## Results for crystals of space group P4mm: Poisson's ratio, longitudinal speed of sound and transverse speed of sound

Listed below are the Poisson's ratio, longitudinal speed of sound and transverse speed of sound of 9 crystals of space group P4mm, each computed at the PBEsol level with VASP 6.6.1.

| crystal | Poisson's ratio | longitudinal speed of sound (km/s) | transverse speed of sound (km/s) |
|---|---|---|---|
| Zr2Ti2CuAg | 0.337 | 5.019 | 2.491 |
| BaTiS3 | 0.275 | 5.256 | 2.927 |
| MnFeNiPd | 0.311 | 5.521 | 2.893 |
| CaTaNO2 | 0.296 | 5.585 | 3.006 |
| BaTaNO2 | 0.232 | 5.687 | 3.361 |
| SrTaNO2 | 0.258 | 5.971 | 3.410 |
| Ba2TiSnO6 | 0.233 | 6.380 | 3.766 |
| TiCr2WC2 | 0.256 | 7.438 | 4.258 |
| ScAl2GaN4 | 0.202 | 9.616 | 5.876 |

The transverse speed of sound tended to be higher where the longitudinal speed of sound was higher, with some exceptions. For MnFeNiPd and BaTiS3, the relation was reversed: MnFeNiPd had the higher longitudinal speed of sound (5.521 km/s, compared with 5.256 km/s), yet its transverse speed of sound (2.893 km/s) was lower than that of BaTiS3 (2.927 km/s). Among these crystals, the longitudinal speed of sound reached its maximum of 9.616 km/s for ScAl2GaN4 and its minimum of 5.019 km/s for Zr2Ti2CuAg.